We calculated the band gap, electron affinity and ionisation energy of 10 films with (100) faces with HSE06. The calculations used VASP 6.6.1. The table gives the results. We used structures relaxed with PBE.

```
crystal        crystal structure                   film  band gap (eV)  electron affinity (eV)  ionisation energy (eV)
Cu3I2Br(100)                Imm2                  6.3 Å            2.2                    3.77                     6.0
SiGe(100)                   Pnma       16.3 Å, H-capped            1.2                    3.54                     4.7
Al3SbAs2(100)              I-4m2                  4.2 Å            2.1                    3.47                     5.6
Al4GaP5(100)               I-4m2                  3.9 Å            3.0                    3.47                     6.5
Pb5Se4S(100)                Immm                  8.7 Å            1.7                    3.45                     5.2
SiSn(100)                   Pmm2        6.4 Å, H-capped            2.0                    3.07                     5.1
YScN2(100)                     –  8 Å, Y at the surface            0.8                    2.41                     3.2
Cs2CdCl4(100)             I4/mmm                  8.1 Å            4.4                    2.38                     6.7
ZrHfO4(100)                I-4m2                  6.0 Å            5.2                    2.32                     7.5
K4NaCl5(100)                C2/m                  6.4 Å            4.1                    1.78                     5.9
```

The highest ionisation energy in the table belongs to ZrHfO4(100) (7.5 eV). The lowest ionisation energy belongs to YScN2(100) (3.2 eV). The band gap largely follows the ionisation energy. Crystals with a higher ionisation energy mostly show a larger band gap.

Compare Cu3I2Br(100) with K4NaCl5(100). The ionisation energy of Cu3I2Br(100) is higher, at 6.0 eV against 5.9 eV. But its band gap is smaller, at 2.2 eV against 4.1 eV. The ionisation energy of Cu3I2Br(100) (6.0 eV) is close to that of K4NaCl5(100) (5.9 eV). The band gap, however, is 2.2 eV for Cu3I2Br(100) and 4.1 eV for K4NaCl5(100).